### On the formation energy, density and volume per atom of crystals of space group Cmcm that contain aluminium

Calculated values of the formation energy, density and volume per atom are given below for 6 crystals of space group Cmcm that contain aluminium. They were obtained with LDA, using SIESTA. It should be borne in mind that the mean atomic mass is determined by the chemical formula alone and was not calculated.

| crystal | formation energy (eV/atom) | density (g/cm³) | volume per atom (Å³) | mean atomic mass (u) |
|---|---|---|---|---|
| Al2SiO5 | −3.2760 | 3.702 | 9.1 | 20.26 |
| Al2SnO5 | −2.7713 | 4.833 | 10.9 | 31.58 |
| ZrAl | −0.4840 | 5.211 | 18.8 | 59.10 |
| Al3Sb2As | −0.1050 | 5.225 | 21.2 | 66.56 |
| Zr2HfAlN | −1.2459 | 8.101 | 16.5 | 80.39 |
| Hf3AlN | −1.2320 | 12.058 | 15.9 | 115.29 |

- The volume per atom ranges from 9.1 Å³ for Al2SiO5 to 21.2 Å³ for Al3Sb2As.
- As a rule, though not without exceptions, the crystals with the larger volumes per atom are also those with the higher formation energies.
- The tendency does not hold for Zr2HfAlN and Hf3AlN. Here Zr2HfAlN has the larger volume per atom (16.5 Å³, against 15.9 Å³ for Hf3AlN), but its formation energy, −1.2459 eV/atom, is lower than the −1.2320 eV/atom found for Hf3AlN.